**Calculated density, formation energy, volume per atom and density of states near the Fermi level for crystals of three elements**

Using GPAW 26.7.0 with r2SCAN, the density, formation energy, volume per atom and density of states near the Fermi level were calculated for 7 crystals of three elements. The table shows the results.

| crystal | density (g/cm³) | formation energy (eV/atom) | volume per atom (Å³) | DOS within 0.2 eV of the Fermi level (states/eV per atom) |
|---|---|---|---|---|
| Si2GeSn5 (Cm) | 5.099 | 0.103 | 29.40 | 0.0 |
| Ge4SnC (P3m1) | 5.530 | 0.542 | 21.08 | 0.1 |
| MnAu2Sn (Heusler) | 12.563 | -0.121 | 18.76 | 0.3 |
| GaAgTe2 (P-42_1m) | 6.834 | -0.099 | 26.29 | 0.3 |
| NaTaAs2 (R-3m) | 6.956 | -0.534 | 21.11 | 0.3 |
| Pt3WSi4 (Pm) | 12.109 | -0.489 | 15.11 | 0.4 |
| TiTaCu2 (Heusler) | 10.121 | 0.089 | 14.60 | 1.1 |

For the volume per atom, the extremes are Si2GeSn5 at 29.40 Å³ and TiTaCu2 at 14.60 Å³. A larger volume per atom mostly goes with a lower density of states near the Fermi level in this table. Against this tendency, GaAgTe2 has a larger volume per atom than Ge4SnC (26.29 Å³ against 21.08 Å³) and still a higher density of states near the Fermi level (0.3 states/eV per atom against 0.1 states/eV per atom).